Computed formation energy, minimum optical phonon frequency and mean nearest-neighbour distance for a set of crystals of space group I-42m

Calculations with PET-MAD-S 1.6 in UPET 0.3.1 give the formation energy, minimum optical phonon frequency and mean nearest-neighbour distance of the 9 crystals of space group I-42m listed below.

```
crystal	formation energy (eV/atom)	min. optical phonon at Γ (cm⁻¹)	mean nearest-neighbour distance (Å)
ZnAu2SiS4	-0.411	-70	2.267
Be2GaCuS4	-0.982	118	2.171
Cu2AgSbS4	-0.289	46	2.344
Be2InCuS4	-0.922	106	2.203
Cu2AgAsSe4	-0.171	29	2.430
ZnCu2GeSe4	-0.438	63	2.409
Be2AlCuS4	-1.104	118	2.169
Cu3SbS4	-0.334	74	2.307
Al2GaAsN4	-0.580	92	1.936
```

The formation energy and the minimum optical phonon frequency tend to move in opposite directions: a higher formation energy usually comes with a lower minimum optical phonon frequency. Compare Cu2AgSbS4 with ZnAu2SiS4: a higher formation energy for Cu2AgSbS4 (−0.289 eV/atom against −0.411 eV/atom) comes with a higher minimum optical phonon frequency (46 cm⁻¹ against −70 cm⁻¹). For the minimum optical phonon frequency, the mean is 114 cm⁻¹ over the 3 crystals that contain beryllium and 39 cm⁻¹ over all others. The table lists imaginary phonon frequencies as negative numbers. Any such value shows that the structure is unstable in this form. Not all of these crystals are necessarily accessible. Calculations like these cannot decide that, and some structures exist only on paper.